**Minimum direct gap, electron affinity and mean nearest-neighbour distance in films with (0001) faces that contain oxygen**

What follows is a table of 14 films with (0001) faces that contain oxygen. For each, the minimum direct gap, electron affinity and mean nearest-neighbour distance come from calculations with r2SCAN, carried out in VASP.

\begin{tabular}{lrrrrr}
\hline
crystal & crystal structure & film & minimum direct gap (eV) & electron affinity (eV) & mean nearest-neighbour distance (Å) \\
\hline
MgSiO3(0001) & R-3 & 13.7 Å & 4.723 & 0.6 & 1.8059 \\
LaOF(0001) & R-3m & 13.4 Å & 4.514 & 1.3 & 2.4535 \\
LuInO3(0001) & R-3 & 9.8 Å & 2.590 & 1.3 & 2.1173 \\
La2O3(0001) & P-3m1 & 6.0 Å & 4.514 & 1.4 & 2.4238 \\
LuOF(0001) & R-3m & 6.2 Å & 5.348 & 1.7 & 2.2458 \\
Y2O3(0001) & P-3m1 & 11.6 Å & 4.851 & 1.8 & 2.2735 \\
ScInO3(0001) & R-3 & 4.8 Å & 2.569 & 3.0 & 2.0147 \\
Sc2O3(0001) & P-3m1 & 5.5 Å & 4.453 & 3.0 & 2.1240 \\
Ga2O3(0001) & R-3c & 4.5 Å & 2.919 & 3.4 & 1.8246 \\
SiO2(0001) & P3\_221 & 9.1 Å & 4.470 & 4.3 & 1.5843 \\
ZnSnO3(0001) & R-3 & 14.0 Å & 2.502 & 4.5 & 1.9970 \\
In2O3(0001) & R-3c & 12.1 Å & 1.803 & 4.6 & 2.0903 \\
GeO2(0001) & P3\_221 & 7.6 Å & 3.452 & 5.2 & 1.7533 \\
SnO2(0001) & P3\_221 & 6.3 Å & 1.957 & 6.2 & 1.9735 \\
\hline
\end{tabular}

As a rule of thumb, the minimum direct gap runs against the electron affinity here. A crystal whose electron affinity is larger mostly has a minimum direct gap that is smaller. Compare SiO2(0001) and LuInO3(0001): the electron affinity is larger for SiO2(0001) (4.3 eV, against 1.3 eV), while the minimum direct gap is larger (4.470 eV, against 2.590 eV). A further exception appears with GeO2(0001) and ScInO3(0001). The electron affinity of GeO2(0001) is larger, at 5.2 eV compared with 3.0 eV for ScInO3(0001), but its minimum direct gap, 3.452 eV, is larger than that of ScInO3(0001), which is 2.569 eV. Of all the crystals in the table, LuOF(0001) has the largest minimum direct gap, at 5.348 eV, and In2O3(0001) has the smallest, at 1.803 eV. On average, the minimum direct gap is 2.321 eV for the 3 crystals that contain indium and 3.973 eV for the remaining ones.